### The band gap and effective hole mass of crystals of three elements

We consider here 20 crystals of three elements, whose band gap and effective hole mass were computed with PBEsol in ABINIT 10.8.3 and are listed in the table that follows.

```
crystal                   band gap (eV)  hole mass (mₑ)
NbInO4 (Cmmm)                      2.04            1.95
GeSO3 (P2_1/m)                     3.14            1.63
HfSn3O8 (Immm)                     1.64            1.60
Ge3SnO8 (C2/m)                     1.21            1.36
SiGeO4 (P2_12_12)                  3.40            1.02
LaLuO3 (R-3c)                      3.81            0.93
LaScO3 (R-3c)                      4.06            0.83
YGaO3 (cubic perovskite)           2.75            0.78
Al2GaN3 (I4/mmm)                   2.57            0.74
ZrSiC2 (P6_3mc)                    0.79            0.70
Al5C3N (P6_3/mmc)                  1.34            0.70
RbInTe2 (I4/mcm)                   1.02            0.68
ZrSnO3 (P4mm)                      1.28            0.51
Cu3AgO2 (R-3m)                     0.68            0.47
AlGa3H12 (R-3m)                    0.57            0.43
YTaS4 (P2/c)                       0.94            0.42
Mg4TeS3 (Pm-3m)                    1.74            0.40
TiCdN2 (R-3m)                      0.80            0.31
Al4As3P (P-43m)                    1.23            0.26
In5AsP4 (Imm2)                     0.31            0.08
```

At 1.95 mₑ, the effective hole mass of NbInO4 is the largest in the table, whereas that of In5AsP4, at 0.08 mₑ, is the smallest. The effective hole mass and the band gap broadly rise together: where the one is larger, the other is usually larger as well.

The tendency does not hold for ZrSiC2 and Mg4TeS3. Although the effective hole mass of ZrSiC2 is larger (0.70 mₑ as against 0.40 mₑ), its band gap of 0.79 eV is smaller than the 1.74 eV of Mg4TeS3. Although the effective hole mass of GeSO3, 1.63 mₑ, is close to that of HfSn3O8, 1.60 mₑ, their band gaps differ markedly, at 3.14 eV and 1.64 eV.